I calculated the net spin moment per atom and Fermi velocity of 13 crystals of the Cu3Au type with r2SCAN, using GPAW, and put the results in the table below.

| crystal | net moment per atom (μB) | mean Fermi velocity (×10⁵ m/s) |
|---|---|---|
| FeNi3 | 1.3 | 3.993 |
| FePt3 | 1.2 | 4.299 |
| CrRh3 | 0.4 | 5.026 |
| MnAg3 | 1.1 | 9.121 |
| Co3Pt | 1.6 | 4.028 |
| Mn3Pb | 3.0 | 3.163 |
| VAg3 | 0.9 | 3.824 |
| GaFe3 | 1.8 | 3.624 |
| FeCo3 | 2.0 | 4.773 |
| FePd3 | 1.1 | 4.026 |
| MnPt3 | 1.2 | 4.531 |
| Ni3Au | 0.5 | 2.541 |
| V3Zn | 0.4 | 3.258 |

I can't see any clear relation between the net spin moment per atom and the Fermi velocity in this table. I get a mean net spin moment per atom of 1.8 μB for the 3 crystals that contain manganese and 1.1 μB for all others. Replacing one element by the next one down its group (FeNi3 1.3 μB, FePd3 1.1 μB, FePt3 1.2 μB) doesn't shift the net spin moment per atom the same way every time.